What follows are calculated minimum optical phonon frequency, elastic constant C12 and elastic constant C33 for 10 crystals of three elements. I did the calculations in SevenNet 0.13.0 at the SevenNet-0 level.

\begin{tabular}{lrrrr}
\hline
crystal & structure & min. optical phonon at Γ (cm⁻¹) & C12 (GPa) & C33 (GPa) \\
\hline
BeGeN2 & I-42d & 233.67 & 151.6 & 302 \\
Al2NiRu & P4/mmm & 117.12 & 215.0 & 266 \\
Ni3PdSi2 & P-3m1 & 111.03 & 238.4 & 282 \\
Ni3RuSi4 & R3 & 100.71 & 148.4 & 235 \\
InNiAg & P3m1 & 52.84 & 97.7 & 125 \\
MgZn3Se4 & R3m & 40.83 & 39.4 & 99 \\
Ga2In3P5 & R3m & 40.80 & 42.4 & 102 \\
Si2Ge3Sn3 & P3m1 & 31.78 & 37.2 & 82 \\
InAuSn & P4/nmm & 28.16 & 46.3 & 61 \\
LiRuN & P6\_3mc & 23.15 & 69.2 & 30 \\
\hline
\end{tabular}

The spread in elastic constant C12 is set by Ni3PdSi2, at 238.4 GPa, and Si2Ge3Sn3, at 37.2 GPa. Where the elastic constant C12 is higher, the elastic constant C33 is mostly higher as well. An exception I noticed is LiRuN: its elastic constant C12 of 69.2 GPa is above the 39.4 GPa of MgZn3Se4, but its elastic constant C33, 30 GPa, is lower than the 99 GPa I get for MgZn3Se4. I averaged the elastic constant C12 separately: 174.9 GPa for the 4 crystals that contain nickel, and 64.3 GPa for the rest.